The table listed the maximum zone-centre phonon frequency without LO shift, bulk modulus and shear modulus of 14 crystals of space group Cm, calculated with PET-OMAD-S+D3(BJ) in UPET 0.3.1.

| crystal | max. phonon at Γ, no LO shift (cm⁻¹) | bulk modulus (GPa) | shear modulus (GPa) |
|---|---|---|---|
| GeSnBi4Se8 | 195.62 | 40 | 21 |
| Al4Te2SeS | 449.61 | 34 | 18 |
| WMo2Se4S2 | 414.84 | 74 | 47 |
| Sc5GaIn2N8 | 665.00 | 206 | 129 |
| WMoO4 | 697.66 | 102 | 59 |
| Al4SbAsP2 | 427.75 | 73 | 33 |
| Sc2Al3GaN6 | 756.20 | 228 | 175 |
| Al3Se2S | 471.17 | 38 | 22 |
| Zn6Se5S | 313.06 | 70 | 29 |
| Al2Ga3InN6 | 730.81 | 182 | 89 |
| ScB7N8 | 1490.41 | 154 | 80 |
| GaIn4Sb2As3 | 246.85 | 54 | 24 |
| W5Se4S6 | 419.02 | 75 | 50 |
| Si5SnC6 | 895.18 | 203 | 146 |

Of the crystals listed, Sc2Al3GaN6 had the highest bulk modulus, 228 GPa, and Al4Te2SeS had the lowest bulk modulus, 34 GPa. The crystals with the higher bulk modulus generally also had the higher shear modulus. An exception was GeSnBi4Se8: its bulk modulus of 40 GPa was higher than the 38 GPa of Al3Se2S, yet its shear modulus, 21 GPa, was lower than that of Al3Se2S, 22 GPa. Divided into the 4 crystals that contain nitrogen and the remaining ones, the table gave mean values of bulk modulus of 192 GPa and 76 GPa.